## Calculated maximum atomic spin moments of crystals of space group I4mm

Calculations with PBE in Quantum ESPRESSO give the maximum atomic spin moments of the 14 crystals of space group I4mm listed in the table below. The mean atomic mass in the table is not a result of the calculations. It follows directly from the formula.

```
crystal,mean atomic mass (u),max. spin moment of an atom (μB)
SrMgVO4,32.4,0.61
ZrTi3VN5,35.6,0.55
SrVZnO4,38.3,0.51
NaLuVO4,44.7,0.61
SrVCdO4,45.0,0.63
KLaMoO4,48.3,0.71
Fe2Co2Ni3,57.9,2.62
HfNbCrN3,60.9,2.21
HfCrMoN3,61.4,2.16
Fe2Co6Ni6PdPt,69.9,2.81
Mn2Ag3Pd3,94.1,4.01
BaLaMn2Sb4,109.1,3.67
Fe2Co2Au3,117.2,2.88
Au6Pt6WMo3,176.5,2.08
```

The maximum atomic spin moment spans a range from 0.51 μB for SrVZnO4 up to 4.01 μB for Mn2Ag3Pd3. A higher mean atomic mass mostly goes together with a larger maximum atomic spin moment in this table, although some crystals depart from this. The tendency does not hold for Au6Pt6WMo3 and Fe2Co6Ni6PdPt. Here the crystal with the higher mean atomic mass, Au6Pt6WMo3 (176.5 u against 69.9 u), has the smaller maximum atomic spin moment: 2.08 μB against 2.81 μB. If we separate the 5 crystals that contain vanadium from the rest, the mean maximum atomic spin moment is 0.58 μB in the first group and 2.57 μB in the second.